# Calculated outward shift of the neighbours and defect formation energy of point defects in crystals that contain cobalt

This table collects the calculated outward shift of the neighbours and defect formation energy of 10 point defects in crystals that contain cobalt. MACE serves for all calculations, which use MACE-MPA-0.

| crystal | crystal structure | defect | mean outward shift of neighbours (Å) | defect formation energy (eV) |
|---|---|---|---|---|
| CoNiPt | P3m1 | Ni vacancy, cell of 26 atoms | -0.010 | 1.5 |
| CoCu | R-3m | Co vacancy, cell of 31 atoms | -0.017 | 1.3 |
| CoMoSi | half-Heusler | Si vacancy, cell of 23 atoms | 0.029 | 3.2 |
| FeCoB2 | Pmn2_1 | Co vacancy, cell of 31 atoms | -0.027 | 1.5 |
| CrFeCoSi | F-43m | Cr vacancy, cell of 31 atoms | -0.133 | 0.4 |
| Al6CoRh2Ru3 | Cmmm | Al vacancy (14-fold site), cell of 35 atoms | -0.026 | 3.8 |
| AlCoNiRu | F-43m | Al-on-Ni antisite, cell of 32 atoms | 0.006 | -1.7 |
| VCoSi | half-Heusler | Si-on-V antisite, cell of 24 atoms | -0.009 | 0.6 |
| Mn2CoSi | F-43m | Mn vacancy (next to 4 Mn and 4 Si), cell of 31 atoms | -0.108 | 0.9 |
| Ti2NbCo8W | Pmm2 | Ti vacancy (next to 12 Co, 2 Ti and 2 W), cell of 23 atoms | -0.043 | 3.5 |

Across the table, the outward shift of the neighbours gives no clear indication of the defect formation energy. The outward shift of the neighbours ranges from -0.133 Å for the Cr vacancy in CrFeCoSi to 0.029 Å for the Si vacancy in CoMoSi.

Defect energies refer to neutral defects, with atoms exchanged with the pure elements.